# Band gap, mean nearest-neighbour distance and density across a set of crystals that contain hafnium

Calculated with r2SCAN+D3(BJ) in VASP 6.6.1, the band gap, mean nearest-neighbour distance and density of 9 crystals that contain hafnium are collected in the table below. The column of mean atomic mass needs no calculation, since it follows from the formula.

| crystal | structure | band gap (eV) | mean atomic mass (u) | mean nearest-neighbour distance (Å) | density (g/cm³) |
|---|---|---|---|---|---|
| Zr2HfS6 | P-31m | 1.215 | 61 | 2.54 | 4.532 |
| ZrHfTi2Te8 | P2/m | 0.000 | 116 | 2.82 | 6.687 |
| HfWSe2S2 | P3m1 | 0.000 | 97 | 2.52 | 7.641 |
| ZrHfSe4 | P2/c | 0.692 | 98 | 2.67 | 6.404 |
| ZrHf2TiBr4N4 | Fmm2 | 1.761 | 73 | 2.27 | 5.912 |
| Zr2HfSnTe8 | Cm | 0.000 | 125 | 2.90 | 6.630 |
| HfSe2 | R-3m | 0.715 | 112 | 2.66 | 7.242 |
| Hf3Ta2Te2Se8 | P3m1 | 0.000 | 119 | 2.66 | 7.966 |
| Hf2TeSeS2 | P2/m | 0.000 | 105 | 2.61 | 6.781 |

Taken over the whole table, a lower density is mostly found together with a larger band gap. Compare HfSe2 and Zr2HfSnTe8. Although the band gap of HfSe2 is larger (0.715 eV against 0.000 eV), its density (7.242 g/cm³) is higher than the 6.630 g/cm³ of Zr2HfSnTe8. The highest density in the table belongs to Hf3Ta2Te2Se8 (7.966 g/cm³), the lowest to Zr2HfS6 (4.532 g/cm³). Averaged over the 5 crystals that contain zirconium, the density comes to 6.033 g/cm³. For the others the mean is 7.407 g/cm³.